## The distance to the site's neighbours and change in volume per atom of point defects in crystals that contain gallium, as calculated

For 13 point defects in crystals that contain gallium, I calculated the distance to the site's neighbours and change in volume per atom with PBE+D3(BJ) in the unnamed plane-wave code, and the results are in the table below.

```
crystal	crystal structure	defect	mean distance to neighbours (Å)	change in volume (%)
Ga3InTe2Se2	P3m1	Si-doped, cell of 32 atoms	2.40	-1.3
Al3Ga5Se8	P3m1	8.33% Cd	2.61	0.1
Ga2Tl2TeSe3	R3m	8.33% Sb	2.64	0.3
Ga2TeSe	P3m1	8.33% As	2.46	-0.8
GaIn3Se4	Cm	Cd-doped, +1% biaxial strain in the (10-10) plane, cell of 32 atoms	2.68	1.0
GaInS2	P-6m2	6.25% Br	2.86	2.3
GaIn3Te2Se2	P3m1	16.7% Si	2.58	-2.6
AlGaIn2Se3S	P3m1	Fe-doped, cell of 32 atoms	2.39	-1.1
Ga3InSe2S2	P3m1	Al-doped, cell of 32 atoms	2.35	-1.2
Ga3TlGe4Te4	Cm	Zn-doped, cell of 24 atoms	2.59	-1.3
Al2Ga2Se3S	P3m1	Bi-doped, cell of 48 atoms	2.74	1.3
Ga4TeSe2S	P3m1	Br-doped, cell of 32 atoms	2.69	1.9
Ga3InTeSe3	P3m1	As-doped, cell of 32 atoms	2.63	-2.1
```

Broadly speaking, a crystal with a larger distance to the site's neighbours also has a larger change in volume per atom, but the pattern is not strict. Against this, GaIn3Te2Se2 with 16.7% Si has a larger distance to the site's neighbours than Al-doped Ga3InSe2S2 (2.58 Å against 2.35 Å), while its change in volume per atom is smaller: -2.6 % against -1.2 %.

As-doped Ga3InTeSe3 and Ga2TeSe with 8.33% As are another exception: As-doped Ga3InTeSe3 has the larger distance to the site's neighbours (2.63 Å against 2.46 Å), yet its change in volume per atom is smaller than that of Ga2TeSe with 8.33% As (-2.1 % against -0.8 %). Averaged over the 5 crystals that contain sulfur, the change in volume per atom comes to 0.6 %. For the rest it is -0.8 %.